Surface energy and mean nearest-neighbour distance in films with (100) faces, calculated values

The surface energy and mean nearest-neighbour distance shown for these 8 films with (100) faces come from PET-MAD-S 1.6+D3(BJ) calculations run in UPET.

```json
[
  {"crystal": "MgZn3Hg2O6(100)", "crystal structure": "C2", "film": "5.1 Å", "surface energy (J/m²)": 0.852, "mean nearest-neighbour distance (Å)": 1.8987},
  {"crystal": "Al2BAsP2(100)", "crystal structure": "I-4m2", "film": "5.5 Å", "surface energy (J/m²)": 1.129, "mean nearest-neighbour distance (Å)": 2.1870},
  {"crystal": "ScVSi2(100)", "crystal structure": "Pmn2_1", "film": "3.6 Å", "surface energy (J/m²)": 2.071, "mean nearest-neighbour distance (Å)": 2.4576},
  {"crystal": "AlGa2Sb2As(100)", "crystal structure": "Imm2", "film": "4.3 Å", "surface energy (J/m²)": 0.654, "mean nearest-neighbour distance (Å)": 2.5168},
  {"crystal": "Al4N3F3(100)", "crystal structure": "C2", "film": "16.2 Å", "surface energy (J/m²)": 2.165, "mean nearest-neighbour distance (Å)": 1.8386},
  {"crystal": "In3As2P(100)", "crystal structure": "I-4m2", "film": "6.4 Å", "surface energy (J/m²)": 0.789, "mean nearest-neighbour distance (Å)": 2.5818},
  {"crystal": "In5SbAs4(100)", "crystal structure": "I-4m2", "film": "8.8 Å", "surface energy (J/m²)": 0.656, "mean nearest-neighbour distance (Å)": 2.6369},
  {"crystal": "ZrO2(100)", "crystal structure": "Pca2_1", "film": "5.3 Å", "surface energy (J/m²)": 1.564, "mean nearest-neighbour distance (Å)": 2.0093}
]
```

Al4N3F3(100) has the highest surface energy in the table (2.165 J/m²). The lowest belongs to AlGa2Sb2As(100) (0.654 J/m²). As a rule, the mean nearest-neighbour distance is smaller where the surface energy is higher, with some exceptions. Compared with MgZn3Hg2O6(100), ScVSi2(100) has the higher surface energy (2.071 J/m² against 0.852 J/m²) and still the larger mean nearest-neighbour distance (2.4576 Å against 1.8987 Å). For the 4 crystals that contain arsenic, the mean surface energy comes to 0.807 J/m². For the others it comes to 1.663 J/m².